This table collects calculated net spin moments per atom for 7 crystals that contain titanium. The calculations used PBE and were carried out in GPAW. Before the present calculations, each structure was relaxed with PBEsol. Mean atomic masses are taken from the chemical formulas, not from the calculations.

```
crystal      structure  mean atomic mass (u)  net moment per atom (μB)
SrTi2B2O7          R32                  26.4                      0.17
TiVO4             Cmmm                  27.1                      0.17
TiCu2SnO6           R3                  39.0                      0.20
HfTi2MoO8         Cmm2                  41.5                      0.17
Ti2Si3Sn2C3       P3m1                  45.3                      0.07
HfTiTa2O8       I4/mmm                  59.7                      0.16
Hf3Ti2Ga3     P6_3/mcm                 105.0                      0.08
```

As a rule, the mean atomic mass falls as the net spin moment per atom rises, although individual crystals deviate. Compare TiCu2SnO6 and SrTi2B2O7: the net spin moment per atom is 0.20 μB for TiCu2SnO6 and 0.17 μB for SrTi2B2O7, so TiCu2SnO6 has the larger net spin moment per atom. Its mean atomic mass is nevertheless higher, at 39.0 u against 26.4 u. At 0.20 μB, the net spin moment per atom of TiCu2SnO6 is the largest in the set. The net spin moment per atom of Ti2Si3Sn2C3, 0.07 μB, is the smallest.